Mean nearest-neighbour distance and band gap across crystals that contain lithium

This table covers 10 crystals that contain lithium. It shows mean nearest-neighbour distance and band gap. These were computed with r2SCAN, using VASP 6.6.1.

```
crystal   structure  mean nearest-neighbour distance (Å)  band gap (eV)
LiPF6           R-3                                 1.67           9.17
LiTaO3       P6_322                                 2.01           3.68
Li2O          Pn-3m                                 1.80           3.29
Li6NCl3        I4/m                                 2.08           3.00
LiZn3Ag4      Im-3m                                 2.71           0.00
Li2CdPb       P-6m2                                 2.69           0.00
LiInO        P4_222                                 1.95           0.00
LiTi         P4/nmm                                 2.79           0.00
LiNbSe3        Imm2                                 2.57           0.00
LiIn           R-3m                                 3.03           0.00
```

LiIn has the largest mean nearest-neighbour distance, at 3.03 Å. LiPF6 has the smallest, at 1.67 Å. There is a tendency here. A larger band gap mostly means a smaller mean nearest-neighbour distance. Li6NCl3 and LiInO are one exception. The band gap of Li6NCl3 is larger (3.00 eV against 0.00 eV). But its mean nearest-neighbour distance is larger (2.08 Å against 1.95 Å).